The table below lists the change in volume per atom, distance to the site's neighbours and substitution energy of 8 niobium-doped crystals that contain oxygen, calculated with PET-OMat-S+D3(BJ) in UPET.

| crystal | crystal structure | defect | change in volume (%) | mean distance to neighbours (Å) | substitution energy (eV) |
|---|---|---|---|---|---|
| ZrO2 | P4_2/nmc | Nb-doped, cell of 24 atoms | -1.503 | 1.9862 | 3.5 |
| GeO2 | P4_12_12 | Nb-doped, cell of 24 atoms | 5.784 | 1.8857 | -1.3 |
| ZrHfTi2O8 | P2 | Nb-doped, cell of 24 atoms | 2.473 | 1.9667 | 2.0 |
| ZrHf3O8 | Amm2 | Nb-doped, cell of 24 atoms | -0.958 | 2.0213 | 4.0 |
| ZrTi2Pb3O9 | Pm | Nb-doped, cell of 30 atoms | 0.430 | 1.9899 | 1.5 |
| HfTiO4 | I-4m2 | Nb-doped, cell of 30 atoms | -0.197 | 2.0073 | 3.3 |
| Ta2O5 | Pbam | Nb-doped, cell of 28 atoms | 0.227 | 1.9482 | 1.1 |
| Si3GeO8 | Cmmm | Nb-doped, cell of 48 atoms | 1.734 | 1.9755 | -0.6 |

The upper end of the substitution energy range was 4.0 eV, for Nb-doped ZrHf3O8. The lower end was -1.3 eV, for Nb-doped GeO2. A larger change in volume per atom mostly went together with a lower substitution energy. Against the tendency, Nb-doped ZrHfTi2O8 shows a larger change in volume per atom than Nb-doped Ta2O5 (2.473 % vs. 0.227 %), while its substitution energy is higher (2.0 eV vs. 1.1 eV). A mean substitution energy of 3.1 eV was found for the 3 crystals that contain hafnium, compared with 0.8 eV for the remainder.

The defects were treated as neutral. Energies were referenced to exchange of atoms with the pure elements.